### Calculated maximum shift of a host atom and outward shift of the neighbours of tin vacancies

Calculated values of the maximum shift of a host atom and outward shift of the neighbours are reported here for 15 tin vacancies. All calculations were carried out in GPAW 26.7.0 at the PBE level.

```
crystal     crystal structure                                                                                           defect  max. shift of a host atom (Å)  mean outward shift of neighbours (Å)
HfSn3C4                 P-43m                                                                     Sn vacancy, cell of 31 atoms                           0.25                                  0.24
Ge2SnTe2Se               P3m1                                                                     Sn vacancy, cell of 23 atoms                           0.40                                  0.12
SiSn3O8                  Cmmm                                                       Sn vacancy (site 2 of 2), cell of 23 atoms                           0.20                                  0.12
GeSnO4                 Pmn2_1                                                                     Sn vacancy, cell of 23 atoms                           0.30                                  0.08
SiSnC2                   P3m1                                                       Sn vacancy (site 1 of 2), cell of 31 atoms                           0.16                                  0.08
Ge4SnC3                  P3m1                                                                     Sn vacancy, cell of 31 atoms                           0.37                                  0.01
TiFe2Sn               Heusler                                                                     Sn vacancy, cell of 31 atoms                           0.12                                 −0.12
SnSb2Te4                    –                                                              Sn vacancy, sheet, cell of 27 atoms                           0.38                                 −0.12
SnSe2                       –                                                              Sn vacancy, sheet, cell of 35 atoms                           0.76                                 −0.26
Si3Ge4Sn                   Cm                                                                     Sn vacancy, cell of 31 atoms                           0.46                                 −0.32
Ge5Sn                    P3m1                                                                     Sn vacancy, cell of 23 atoms                           0.55                                 −0.35
Ge3Sn                    P3m1                                                       Sn vacancy (site 2 of 2), cell of 31 atoms                           0.60                                 −0.53
Si2Ge3Sn                 P3m1                                                       Sn vacancy (site 1 of 2), cell of 35 atoms                           0.66                                 −0.57
SiGeSn2                  P3m1  Sn vacancy (next to 1 Ge and 3 Si), −0.75% biaxial strain in the (0001) plane, cell of 35 atoms                           2.59                                 −0.78
Ge2SnPb2C                P3m1                                                                     Sn vacancy, cell of 23 atoms                           2.64                                 −2.64
```

The largest maximum shift of a host atom in the table is found for the Sn vacancy in Ge2SnPb2C (2.64 Å), the smallest for the Sn vacancy in TiFe2Sn (0.12 Å). A tendency is seen for the outward shift of the neighbours to fall as the maximum shift of a host atom rises: a larger maximum shift of a host atom mostly goes with a smaller outward shift of the neighbours. One exception is given by the Sn vacancy in Ge2SnTe2Se, whose maximum shift of a host atom (0.40 Å) is larger than that of the Sn vacancy in TiFe2Sn (0.12 Å) while its outward shift of the neighbours (0.12 Å) is larger than that of the Sn vacancy in TiFe2Sn (−0.12 Å). The maximum shift of a host atom of the Sn vacancy in SiGeSn2, 2.59 Å, is close to that of the Sn vacancy in Ge2SnPb2C, 2.64 Å. The outward shift of the neighbours, however, is −0.78 Å for the Sn vacancy in SiGeSn2 and −2.64 Å for the Sn vacancy in Ge2SnPb2C.